The maximum shift of a host atom and maximum gap near the Fermi level below were calculated for 11 point defects in crystals that contain germanium with LDA, using CP2K.

\begin{tabular}{lrrrr}
\hline
crystal & crystal structure & defect & max. shift of a host atom (Å) & max. gap near the Fermi level (eV) \\
\hline
SiGe & Imm2 & Si-on-Ge antisite (next to 3 Ge and 1 Si), cell of 32 atoms & 0.03 & 0.425 \\
GeBi3SbTe7 & P3m1 & Bi-on-Te antisite (site 2 of 7), cell of 36 atoms & 0.05 & 0.214 \\
GeBiSbTe4 & R3m & Sb-on-Bi antisite, cell of 28 atoms & 0.09 & 0.218 \\
Mg6SiGe2 & Immm & H interstitial, cell of 37 atoms & 0.12 & 0.225 \\
TiGe2SnO8 & Cmmm & Sn-on-Ge antisite, cell of 24 atoms & 0.14 & 1.789 \\
Si6Ge7Sn & R3 & Sn-on-Si antisite (site 1 of 2), cell of 28 atoms & 0.16 & 0.510 \\
ZnGeP2 & I-42d & Zn vacancy, cell of 31 atoms & 0.22 & 1.043 \\
SiGe2SnO8 & P2 & O vacancy (site 4 of 4), cell of 23 atoms & 0.31 & 2.015 \\
Ge2As2Te5 & P-3m1 & Ge vacancy, cell of 35 atoms & 0.32 & 0.435 \\
Ge4Se3S & – & Ge vacancy (next to 2 S and 3 Se), sheet, cell of 31 atoms & 0.33 & 0.963 \\
SiGeSn2O8 & Cmm2 & O interstitial, cell of 25 atoms & 0.56 & 1.993 \\
\hline
\end{tabular}

At 2.015 eV, the maximum gap near the Fermi level of the O vacancy in SiGe2SnO8 is the largest in the table. At 0.214 eV, that of the Bi-on-Te antisite in GeBi3SbTe7 is the smallest. Crystals with a larger maximum shift of a host atom mostly have a larger maximum gap near the Fermi level as well. Not all crystals follow this. The Ge vacancy in Ge2As2Te5 has a larger maximum shift of a host atom than the Sn-on-Ge antisite in TiGe2SnO8 (0.32 Å against 0.14 Å) but a smaller maximum gap near the Fermi level (0.435 eV against 1.789 eV). Of the crystals, 3 contain oxygen. Their mean maximum gap near the Fermi level is 1.932 eV, against 0.504 eV for the others.